Below are electron affinity and minimum direct gap of 19 films that contain magnesium, all computed with PBEsol using GPAW 26.7.0. The geometries come from an earlier PBE relaxation.

| crystal | crystal structure | film | electron affinity (eV) | minimum direct gap (eV) |
|---|---|---|---|---|
| MgZnF4(100) | Cmmm | 10.1 Å | 4.716 | 4.234 |
| MgGeO3(0001) | R-3 | 9.3 Å | 2.187 | 3.766 |
| MgBeO2(11-20) | P3m1 | 6.1 Å | 2.187 | 3.479 |
| CaMgH4(100) | P2_1/m | 11.5 Å | 3.291 | 2.794 |
| MgTaNbO6(100) | P4_2nm | 9.5 Å | 5.357 | 2.620 |
| MgTe(10-10) | wurtzite | 8.0 Å | 3.546 | 2.427 |
| MgV2O6(010) | C2/m | 5.2 Å | 5.242 | 2.404 |
| MgZn2SeS2(11-20) | P3m1 | 7.9 Å | 3.736 | 2.374 |
| Mg3TeSeS(11-20) | P3m1 | 6.4 Å | 3.410 | 2.333 |
| MgO(110) | rock salt | 16.5 Å | 2.658 | 2.090 |
| MgZnO2(11-20) | P3m1 | 8.2 Å | 3.837 | 2.001 |
| MgZn2Te3(11-20) | P3m1 | 8.9 Å | 3.579 | 1.892 |
| MgCd3Te2Se2(11-20) | P3m1 | 9.0 Å | 4.024 | 1.608 |
| MgCd2Te2Se(11-20) | P3m1 | 9.1 Å | 4.131 | 1.512 |
| SrMgCdP2(0001) | – | 15 Å, Mg at the surface | 2.847 | 1.017 |
| LiMgP(10-10) | P-62m | 17.0 Å | 3.510 | 0.734 |
| Mg4SiGe(11-20) | R-3m | 9.0 Å | 3.454 | 0.411 |
| Na2MgZnSb2(100) | – | 9 Å, Mg at the surface | 3.203 | 0.310 |
| MgCu2O3(100) | Pmmn | 8.1 Å | 4.411 | 0.250 |

Mg3TeSeS(11-20) and Mg4SiGe(11-20) have nearly the same electron affinity (3.410 eV, 3.454 eV) but clearly different minimum direct gaps (2.333 eV, 0.411 eV). Sorting by the electron affinity gives no clear trend in the minimum direct gap.